**Computed defect formation energy and maximum gap near the Fermi level of point defects in crystals that contain silicon**

This table gives the defect formation energy and maximum gap near the Fermi level of 10 point defects in crystals that contain silicon. The values are results of calculations with PBEsol in GPAW 26.7.0.

\begin{tabular}{lrrrr}
\hline
crystal & crystal structure & defect & defect formation energy (eV) & max. gap near the Fermi level (eV) \\
\hline
SiGe & Pmma & Si-on-Ge antisite, −1.2\% biaxial strain in the (100) plane, cell of 32 atoms & 0.007 & 0.3 \\
SiGe2 & Imma & Ge-on-Si antisite, cell of 30 atoms & 0.025 & 0.4 \\
Si4GeSn & P-1 & Si-on-Ge antisite, cell of 36 atoms & 0.013 & 0.4 \\
Si & diamond & Li interstitial, cell of 55 atoms & 0.146 & 0.5 \\
Si2SnC3 & P3m1 & Si-on-Sn antisite, cell of 54 atoms & -2.725 & 0.8 \\
SiGeO4 & C222\_1 & Si vacancy, cell of 23 atoms & 14.631 & 2.1 \\
SiC & wurtzite & F interstitial, cell of 49 atoms & 1.947 & 2.1 \\
MgSiO3 & Pnma & O vacancy (3-fold site), cell of 39 atoms & 6.385 & 2.8 \\
SiGe2SnO8 & P1 & O vacancy (site 7 of 8), cell of 35 atoms & 3.370 & 3.0 \\
Si3N4 & I-43d & O interstitial, cell of 29 atoms & 2.004 & 3.3 \\
\hline
\end{tabular}

At the top of the range lies the Si vacancy in SiGeO4, with a defect formation energy of 14.631 eV. At the bottom lies the Si-on-Sn antisite in Si2SnC3, with -2.725 eV. Crystals with a larger maximum gap near the Fermi level tend to have a higher defect formation energy as well. The rule is not strict.

Compare the O interstitial in Si3N4 and the Si vacancy in SiGeO4. The maximum gap near the Fermi level of the O interstitial in Si3N4 is larger, at 3.3 eV against 2.1 eV. Yet its defect formation energy is lower: 2.004 eV against 14.631 eV. The Si-on-Sn antisite in Si2SnC3 and the Ge-on-Si antisite in SiGe2 also run against the tendency. With 0.8 eV, the maximum gap near the Fermi level of the Si-on-Sn antisite in Si2SnC3 is larger than the 0.4 eV of the Ge-on-Si antisite in SiGe2. The defect formation energy of the Si-on-Sn antisite in Si2SnC3, at -2.725 eV, is lower than that of the Ge-on-Si antisite in SiGe2, at 0.025 eV. Of the crystals listed, 3 contain oxygen. Their mean defect formation energy is 8.129 eV. The mean for the remainder is 0.202 eV.